Table: density of states near the Fermi level and defect formation energy for point defects in crystals that contain niobium

The table below gives the density of states near the Fermi level and defect formation energy of 11 point defects in crystals that contain niobium, all calculated with rev-vdW-DF2 in VASP.

| crystal | crystal structure | defect | DOS within 0.4 eV of the Fermi level (states/eV per atom) | defect formation energy (eV) |
|---|---|---|---|---|
| NbWTe4 | P-6m2 | Te vacancy (next to 3 Nb), cell of 23 atoms | 0.3 | 2.08 |
| NbSe2 | P6_3/mmc | Se vacancy, cell of 23 atoms | 0.6 | 2.39 |
| NbWTe3S | P3m1 | W-on-Te antisite (site 1 of 3), cell of 24 atoms | 0.3 | 3.00 |
| NbWSe4 | P-6m2 | Nb-on-W antisite, cell of 24 atoms | 0.6 | −0.98 |
| NbW2MoSe8 | Pmm2 | Se vacancy (next to 1 Mo and 2 W), cell of 23 atoms | 0.4 | 3.28 |
| NbMoSe4 | P-6m2 | Nb vacancy, cell of 23 atoms | 0.3 | 4.13 |
| NbW2SnS8 | P-6m2 | S vacancy (site 1 of 4), cell of 35 atoms | 0.3 | 3.88 |
| NbW3Te8 | Pm | Te vacancy (site 8 of 8), cell of 23 atoms | 0.4 | 2.14 |
| NbWMo2Se8 | Pmm2 | Mo vacancy (site 1 of 2), cell of 23 atoms | 0.6 | 5.07 |
| NbWMo2S8 | Pmm2 | Mo vacancy (site 1 of 2), cell of 23 atoms | 0.6 | 6.51 |
| NbW3Se8 | Pmm2 | Se vacancy (site 4 of 4), cell of 23 atoms | 0.2 | 2.82 |

Sorting by density of states near the Fermi level does not sort the defect formation energy in any recognizable way.

All defects here are neutral. Their energies refer to atoms exchanged with the pure elements.